This table contains calculated values of density of states near the Fermi level, density, mean nearest-neighbour distance and formation energy for 7 crystals of two elements. The calculations used PBEsol and were carried out in VASP.

| crystal | DOS within 0.2 eV of the Fermi level (states/eV per atom) | density (g/cm³) | mean nearest-neighbour distance (Å) | formation energy (eV/atom) |
|---|---|---|---|---|
| BaBi3 (Cu3Au type) | 0.56 | 9.8 | 3.58 | −0.54 |
| CaLi2 (cubic Laves) | 0.86 | 1.1 | 3.24 | −0.02 |
| Hg4As (R-3m) | 0.47 | 13.1 | 3.06 | 0.16 |
| NbMo (CsCl type) | 0.58 | 9.6 | 2.77 | −0.13 |
| Ag3Pt (Cmmm) | 0.32 | 13.3 | 2.76 | 0.02 |
| NbAl2 (P6_222) | 0.80 | 4.9 | 2.71 | −0.12 |
| Al4Ir3 (C2/m) | 0.44 | 9.7 | 2.51 | −0.45 |

Crystals with a higher density mostly have a lower density of states near the Fermi level. The tendency does not hold for BaBi3 compared with Al4Ir3. Although the density of BaBi3 is higher (9.8 g/cm³ against 9.7 g/cm³), its density of states near the Fermi level, 0.56 states/eV per atom, is higher than the 0.44 states/eV per atom of Al4Ir3. Density of states near the Fermi level ranges from 0.32 states/eV per atom for Ag3Pt to 0.86 states/eV per atom for CaLi2.